### Table of elastic constant C44, transverse speed of sound and Poisson's ratio for crystals of space group P6_3/mmc

Calculations with PET-OMAD-S in UPET 0.3.1 give the elastic constant C44, transverse speed of sound and Poisson's ratio of the 7 crystals of space group P6_3/mmc shown in the table.

| crystal | C44 (GPa) | transverse speed of sound (km/s) | Poisson's ratio |
|---|---|---|---|
| KZnSb | 11.65 | 2.187 | 0.21 |
| KZnP | 16.56 | 2.919 | 0.22 |
| Ge | 37.03 | 2.812 | 0.22 |
| KZnAs | 14.54 | 2.449 | 0.24 |
| KNbO2 | 67.31 | 4.009 | 0.24 |
| K3As | 5.09 | 1.730 | 0.29 |
| Rb3As | 4.20 | 1.233 | 0.30 |

The elastic constant C44 is highest for KNbO2 and lowest for Rb3As, at 67.31 GPa and 4.20 GPa respectively. As a rule, though not without exception, a crystal with a higher transverse speed of sound also has a higher elastic constant C44. An exception: KZnP has a higher transverse speed of sound than Ge (2.919 km/s and 2.812 km/s), but the elastic constant C44 of KZnP, 16.56 GPa, is lower than that of Ge, 37.03 GPa. The series KZnP 16.56 GPa, KZnAs 14.54 GPa, KZnSb 11.65 GPa varies only one element down a group of the periodic table. The elastic constant C44 falls at every step.